# Calculated density and mean nearest-neighbour distance of crystals that contain bismuth

Calculations with PET-MAD-S 1.6 in UPET provided the density and mean nearest-neighbour distance for the 11 crystals that contain bismuth in the following table. From the formula alone follows the mean atomic mass, so this column is not a calculated result.

```
crystal       structure  density (g/cm³)  mean atomic mass (u)  mean nearest-neighbour distance (Å)
In3Au8Pd4Bi      I4/mmm             14.7                 159.7                                2.837
AuPd2Bi         Heusler             14.0                 154.7                                2.875
PtBi2              P31m             12.8                 204.3                                2.790
Bi2O3             P-3m1             10.1                  93.2                                2.371
GaTlBi2          P4/mmm              9.8                 173.0                                3.361
CaBi2              Cmcm              8.1                 152.7                                3.275
Ba2TaBiO6          C2/m              8.0                  76.1                                2.169
LaBi          NiAs type              7.7                 173.9                                3.360
BiVO4            I4_1/a              7.1                  54.0                                1.841
CuBiSe2             R3m              6.6                 107.6                                2.556
Cs2AgBiI4Br2     I4/mmm              5.0                 125.0                                3.154
```

For mean nearest-neighbour distance, the extremes are GaTlBi2 with 3.361 Å and BiVO4 with 1.841 Å. There is a tendency for the mean atomic mass to be higher where the mean nearest-neighbour distance is larger. For CaBi2 and PtBi2, the tendency is reversed. Although CaBi2 has the larger mean nearest-neighbour distance (3.275 Å against 2.790 Å), its mean atomic mass of 152.7 u is lower than that of PtBi2, 204.3 u. In the data for Cs2AgBiI4Br2 and In3Au8Pd4Bi, too, the tendency does not hold. The mean nearest-neighbour distance is larger for Cs2AgBiI4Br2 (3.154 Å) than for In3Au8Pd4Bi (2.837 Å), yet the mean atomic mass of Cs2AgBiI4Br2 is lower, with 125.0 u against 159.7 u.